Effective hole mass and minimum direct gap in a set of crystals that contain sulfur

For 11 crystals that contain sulfur, I calculated effective hole mass and minimum direct gap with r2SCAN+D3(BJ) in GPAW 26.7.0, and the table collects them. Structures came from an earlier relaxation with r2SCAN. Keep in mind that the mean atomic mass is simply worked out from the formula.

| crystal | structure | hole mass (mₑ) | minimum direct gap (eV) | mean atomic mass (u) |
|---|---|---|---|---|
| Li2S | Pn-3m | 2.59 | 3.630 | 15 |
| Li6ZnS4 | P6_3mc | 0.73 | 3.514 | 21 |
| Na6ZnS4 | P6_3mc | 0.81 | 2.753 | 30 |
| Li2S3 | Cmc2_1 | 1.33 | 2.314 | 22 |
| LiAgGeS3 | P2_1 | 1.63 | 2.148 | 47 |
| Ag2S | Pn-3m | 0.63 | 1.915 | 83 |
| NaAgGeS3 | P2_1 | 1.26 | 1.907 | 50 |
| ZnAlAsS | R3m | 0.30 | 1.814 | 50 |
| Cs2S3 | Cmc2_1 | 3.75 | 1.712 | 72 |
| Cu2S | Pn-3m | 0.55 | 1.665 | 53 |
| LiSbS2 | P3m1 | 0.17 | 1.081 | 48 |

- There is a tendency for minimum direct gap and mean atomic mass to move in opposite directions: where the minimum direct gap is larger, the mean atomic mass is usually lower.
- An exception shows up with Ag2S, whose minimum direct gap of 1.915 eV is larger than that of LiSbS2 (1.081 eV). Its mean atomic mass, 83 u, is nonetheless higher than the 48 u of LiSbS2.
- For LiSbS2 the minimum direct gap is 1.081 eV, the smallest in the set, whereas Li2S reaches 3.630 eV, the largest.